# Crystals that contain silver: densities of states near the Fermi level

The table lists 18 crystals that contain silver together with their densities of states near the Fermi level, calculated with PBEsol in FLEUR MaX-R8.1. All calculations use structures relaxed beforehand with PBE. The mean atomic mass is determined by the formula alone and requires no calculation.

```
crystal      structure  mean atomic mass (u)  DOS within 0.2 eV of the Fermi level (states/eV per atom)
Ag3Sb             Pmmn                111.34                                                       0.26
CuAg2Sn             Pm                 99.50                                                       0.29
AlCuAg2           Pmm2                 76.57                                                       0.31
Ag4Bi             Ccce                128.09                                                       0.33
Li3Ag5            P3m1                 70.02                                                       0.33
Cu3AgPt            R3m                 98.72                                                       0.34
Mg2ZnAg3          R-3m                 72.93                                                       0.36
In3Ag            P-6m2                113.08                                                       0.43
Ag2Bi3           P-3m1                168.54                                                       0.44
Ag2Sn3           P-3m1                114.37                                                       0.45
Al3CoNiAg         P3m1                 51.07                                                       0.45
Ag2Pb3           P-3m1                167.47                                                       0.49
GdAgHgPt         F-43m                165.20                                                       0.58
AgPb3       Cu3Au type                182.37                                                       0.58
AgRe              Cmmm                147.04                                                       0.79
CoCu2Ag         P4/mmm                 73.47                                                       0.83
Ag2Cl3            R-3c                 64.42                                                       1.11
Ce4Cu2AgAu        Pmmm                124.05                                                       2.32
```

The mean atomic mass gives no reliable indication of the density of states near the Fermi level in this set. The highest density of states near the Fermi level in the table belongs to Ce4Cu2AgAu, with 2.32 states/eV per atom, and the lowest to Ag3Sb, with 0.26 states/eV per atom.